Minimum optical phonon frequency and density of crystals of space group Immm

Below, the minimum optical phonon frequency and density of 13 crystals of space group Immm are shown. These values were obtained from PET-OMAD-S calculations in UPET 0.3.1.

```
crystal    min. optical phonon at Γ (cm⁻¹)  density (g/cm³)
ZrTa6C7                               78.8           13.418
CuAu3Sn2                              20.2           13.153
ZrTa4C5                               85.2           12.940
Ta3NbSiC3                             39.5           11.728
VNi2                                 186.6            8.487
Zr2Nb3CN4                            -36.2            7.872
BiSbTe3                               13.3            7.486
YGa4N5                              -249.9            6.909
Zr2HfTiO8                             55.6            6.184
Ti4NbN5                              127.7            6.170
Sc2InN3                              143.2            5.880
MgSn2S3                              -55.6            4.549
Sc4AlN5                              103.5            4.330
```

A clear link between density and minimum optical phonon frequency is not seen here. Some phonon frequencies in the table are listed as negative. These are imaginary frequencies, and they show that the structure is unstable in this form.